Crystals of three elements: band gap and refractive index

For 7 crystals of three elements, the band gap and refractive index were calculated with BLYP using VASP. The results are given in the table. Prior to these calculations, the crystal structures were relaxed with PBEsol. Unlike the other columns, the mean atomic mass was derived from the formula.

| crystal | mean atomic mass (u) | band gap (eV) | long-wavelength refractive index |
|---|---|---|---|
| Cs2SnF6 (Fm-3m) | 55 | 5.83 | 1.444 |
| Cs2GeF6 (Fm-3m) | 50 | 6.40 | 1.440 |
| Cs2SiF6 (Fm-3m) | 45 | 7.37 | 1.423 |
| Na3LiCl4 (Pm-3m) | 27 | 5.44 | 1.603 |
| NaLiCl2 (P4/mmm) | 25 | 5.74 | 1.634 |
| NaLi3Cl4 (Pm-3m) | 23 | 6.14 | 1.671 |
| AlBN2 (P3m1) | 16 | 4.51 | 2.169 |

In general, the mean atomic mass is lower where the refractive index is higher. One deviation concerns Cs2SnF6 and Cs2SiF6: with 1.444 against 1.423, Cs2SnF6 has the higher refractive index, yet its mean atomic mass, 55 u, is higher than the 45 u of Cs2SiF6.

The mean refractive index is 1.436 over the 3 entries that contain fluorine and 1.769 over all other entries. Of the crystals in the table, AlBN2 has the highest refractive index (2.169) and Cs2SiF6 the lowest refractive index (1.423). The series Cs2SiF6 1.423, Cs2GeF6 1.440, Cs2SnF6 1.444 differs only in one element, taken from successive periods of the same group. The refractive index increases throughout. The band gaps obtained with BLYP tend to fall below the measured ones.